The table below lists the work function, surface energy, mean nearest-neighbour distance and band gap of 12 films that contain aluminium, as calculated with PBE in GPAW 26.7.0.

```
crystal	crystal structure	film	work function (eV)	surface energy (J/m²)	mean nearest-neighbour distance (Å)	band gap (eV)
AlNi(110)	CsCl type	8.2 Å	4.770	1.578	2.46	0.000
AlBAs2(110)	C2/m	10.5 Å	4.736	0.897	2.08	0.000
Al2NiCu(110)	P4/mmm	6.2 Å	4.638	1.269	2.50	0.000
AlFe(110)	CsCl type	8.1 Å	4.568	1.888	2.51	0.000
TiAl4(100)	C2/m	10.8 Å	4.426	1.347	2.73	0.000
Al4CuIr(100)	I422	9.1 Å	4.224	1.439	2.49	0.000
Al3Co2Ag2(010)	Cm	7.1 Å	4.211	1.599	2.45	0.000
Al2Cu(110)	Immm	6.8 Å	4.133	0.705	2.69	0.000
Al5Ni(100)	C2/m	6.7 Å	4.105	0.851	2.67	0.000
ZnAl(11-20)	R-3m	8.6 Å	3.996	0.784	2.69	0.000
Al2Ga(001)	Immm	8.7 Å	3.965	0.911	2.79	0.000
ZrAl(11-20)	WC type	6.1 Å	3.095	1.273	2.84	0.000
```

Among the crystals listed, ZrAl(11-20) has the largest mean nearest-neighbour distance, at 2.84 Å, and AlBAs2(110) the smallest, at 2.08 Å. In general, a larger mean nearest-neighbour distance goes together with a smaller work function in this set, although the relation is not strict. An exception is Al2NiCu(110) compared with Al3Co2Ag2(010): its mean nearest-neighbour distance is larger, 2.50 Å against 2.45 Å, yet its work function, 4.638 eV, is larger than the 4.211 eV of Al3Co2Ag2(010).